### Crystals that contain phosphorus: elastic constant C44 and volume per atom

The table below lists 13 crystals that contain phosphorus with their elastic constant C44 and volume per atom, all calculated with PBEsol in the unnamed code.

| crystal | C44 (GPa) | volume per atom (Å³) |
|---|---|---|
| Zr4P4C (I4/mmm) | 0.1 | 23.602 |
| In6Sb3As2P (P3m1) | 20.4 | 30.839 |
| LaNiBP (P4/nmm) | 24.0 | 15.998 |
| Ba2Ag2SbP (P-6m2) | 28.3 | 27.806 |
| MgCdPb2P4 (I-4) | 32.3 | 26.358 |
| Al5SbAs3P (R3m) | 32.8 | 23.516 |
| Al2InAsP2 (P3m1) | 33.3 | 22.818 |
| GaIn2Sb2P (I-4m2) | 34.2 | 29.360 |
| AlGa2In2P5 (R3m) | 35.9 | 22.235 |
| Al3AsPN (P3m1) | 38.1 | 17.537 |
| SrLiP (P-62m) | 42.6 | 21.707 |
| Ga6AsPN4 (P3m1) | 53.8 | 14.290 |
| TaNbMoP3 (P-6) | 202.0 | 15.044 |

- The elastic constant C44 and the volume per atom tend to move in opposite directions in this table.
- The trend breaks for GaIn2Sb2P and LaNiBP. Although GaIn2Sb2P has the higher elastic constant C44 of the two (34.2 GPa and 24.0 GPa), its volume per atom is larger, at 29.360 Å³ against 15.998 Å³.
- The 4 crystals that contain antimony have a mean volume per atom of 27.880 Å³, against 19.954 Å³ for the rest.
- Of all entries, In6Sb3As2P has the largest volume per atom (30.839 Å³), while the volume per atom of Ga6AsPN4 is smallest (14.290 Å³).